Here are the calculated band gaps of 8 crystals of space group R3c that contain oxygen. Method: r2SCAN, run in VASP. All crystal structures had been relaxed with PBEsol before these calculations. The column with mean atomic mass needs no calculation. The formula fixes it.

\begin{tabular}{lrr}
\hline
crystal & mean atomic mass (u) & band gap (eV) \\
\hline
NiBiO3 & 63 & 0.00 \\
MnPbO3 & 62 & 0.00 \\
AlBiO3 & 57 & 3.33 \\
RuSbO3 & 54 & 0.00 \\
CdTiO3 & 42 & 3.02 \\
MgSnO3 & 38 & 3.05 \\
LiNbO3 & 30 & 3.88 \\
AlGaO3 & 29 & 4.67 \\
\hline
\end{tabular}

A larger band gap tends to go with a lower mean atomic mass. AlBiO3 is an exception. Its band gap is larger than that of CdTiO3 (3.33 eV against 3.02 eV), but its mean atomic mass is higher (57 u against 42 u).